The table lists density and band gap for 14 crystals that contain oxygen, calculated at the PBE level with CP2K. The mean atomic mass needs no calculation of the crystal and is derived from the formula alone.

```
crystal,mean atomic mass (u),density (g/cm³),band gap (eV)
Sr2SnPbO6 (P4/mmm),59.7,6.530,0.00
RuSnPb2O6 (I4/m),73.0,8.826,0.00
Ba2TiPbO6 (Amm2),62.6,6.676,0.40
ZrMoO5 (I4mm),38.2,3.187,0.77
Hf2InAgO6 (I-42m),67.6,8.719,0.85
SrHfSnPbO6 (P4/mmm),68.8,8.045,1.49
TiSi2SnO8 (Pm),29.2,4.925,1.53
HfSiSn2O8 (Cmm2),47.7,6.909,1.55
SnSiO4 (P321),35.1,2.925,2.14
NaNbO3 (R3m),32.8,4.246,2.27
Zr3SiO8 (R-3m),35.8,5.525,2.54
Zr3SiO8 (P2/m),35.8,5.034,2.55
TiGeO4 (P6_3),30.7,2.358,4.01
ZrHfSiO6 (P2),43.8,3.461,4.76
```

The density of RuSnPb2O6, 8.826 g/cm³, is the highest density listed, while that of TiGeO4, 2.358 g/cm³, is the lowest density. In general, the density is higher where the mean atomic mass is higher. ZrMoO5 and TiSi2SnO8 go against this tendency: ZrMoO5 has the higher mean atomic mass (38.2 u against 29.2 u), yet its density is lower (3.187 g/cm³ against 4.925 g/cm³). Despite heavier atoms, ZrMoO5 has the lower density. The reason is the volume per atom: 19.89 Å³ for ZrMoO5 against 9.86 Å³ for TiSi2SnO8. Density is the mean atomic mass divided by that volume. With mean atomic masses of 35.1 u and 35.8 u, SnSiO4 and Zr3SiO8 (R-3m) are almost alike in mean atomic mass, yet their densities differ clearly: 2.925 g/cm³ against 5.525 g/cm³.